# Crystals of four elements: elastic constant C11, formation energy, maximum zone-centre phonon frequency without LO shift and density

This table holds elastic constant C11, formation energy, maximum zone-centre phonon frequency without LO shift and density for 16 crystals of four elements. The calculations used PET-OMat-S as implemented in UPET 0.3.1. Not all of these crystals may be possible to make. Some are known only from calculations.

| crystal | structure | C11 (GPa) | formation energy (eV/atom) | max. phonon at Γ, no LO shift (cm⁻¹) | density (g/cm³) |
|---|---|---|---|---|---|
| AuSnTeSe | R3m | 76.9 | -0.1623 | 133.48 | 8.4 |
| Zn4Cd4Te7Se | P3m1 | 61.2 | -0.4754 | 179.17 | 5.5 |
| KSnAsCl2 | P-6m2 | 23.7 | -0.9524 | 211.39 | 3.0 |
| Mn2CoCuSb2 | R3m | 155.2 | -0.0401 | 234.65 | 7.5 |
| Ga2FePt4Re | R-3m | 232.6 | -0.0740 | 242.59 | 15.8 |
| MnCrSeS | P3m1 | 91.6 | -0.4199 | 250.57 | 5.4 |
| NaLi2LaBi2 | P-3m1 | 72.6 | -0.6863 | 318.16 | 6.3 |
| MgAg2SiTe4 | I-4 | 51.4 | -0.2874 | 327.38 | 5.1 |
| BaHfPCl | R3m | 69.4 | -1.2083 | 328.33 | 6.2 |
| InCo3PbS2 | R-3m | 140.4 | -0.2746 | 397.62 | 8.1 |
| AlGa2In2P5 | R3m | 123.6 | -0.3555 | 430.27 | 4.0 |
| NaVCuN2 | P-4m2 | 172.8 | -0.2915 | 519.86 | 4.0 |
| ZrTiTaN3 | P3m1 | 423.4 | -1.5050 | 537.96 | 9.2 |
| Sc2Cu3Ru3C2 | P-4m2 | 318.2 | -0.0875 | 652.80 | 7.7 |
| SrMg2SnH8 | P-3m1 | 23.8 | 0.0622 | 1455.38 | 2.2 |
| KAg2BN2 | I4/mmm | 62.0 | 0.0457 | 1619.43 | 5.2 |

In elastic constant C11, KSnAsCl2 sits at the bottom with 23.7 GPa. ZrTiTaN3 sits at the top with 423.4 GPa. Crystals with a higher density mostly have a higher elastic constant C11 as well. NaLi2LaBi2 and NaVCuN2 break the trend. With 6.3 g/cm³, the density of NaLi2LaBi2 is higher than the 4.0 g/cm³ of NaVCuN2. The elastic constant C11 of NaLi2LaBi2 is lower, though: 72.6 GPa against 172.8 GPa. Of the crystals, 3 contain tin. Their mean elastic constant C11 is 41.5 GPa, against 151.9 GPa for the others.